# Calculated mean nearest-neighbour distance, work function and density of states near the Fermi level of films that contain platinum

For 9 films that contain platinum, the table gives the mean nearest-neighbour distance, work function and density of states near the Fermi level. These are calculated values, obtained with PBE in VASP 6.6.1.

```
crystal,crystal structure,film,mean nearest-neighbour distance (Å),work function (eV),DOS within 0.2 eV of the Fermi level (states/eV per atom)
CoPtO2(11-20),R-3m,7.1 Å,1.91,4.6,0.583
PtRhO4(010),Cmmm,6.5 Å,1.98,6.7,0.699
PtIrSi2(010),P2_1/m,5.4 Å,2.37,4.8,0.437
CoPtSiGe(100),P2_1,9.6 Å,2.38,4.6,0.554
AlCuPt(010),Ima2,13.1 Å,2.43,4.7,0.326
VNiPt(010),Imm2,5.5 Å,2.52,4.5,1.714
NiPtRe6(0001),–,"9 Å, Pt at the surface",2.61,5.4,0.592
Pt3Te4(10-11),R-3m,6.9 Å,2.62,4.7,0.434
Pd3Pt2(100),–,"8 Å, Pd at the surface",2.71,5.2,2.022
```

The work function spans from 4.5 eV for VNiPt(010) to 6.7 eV for PtRhO4(010). The work function and the density of states near the Fermi level do not show any clear connection across these crystals.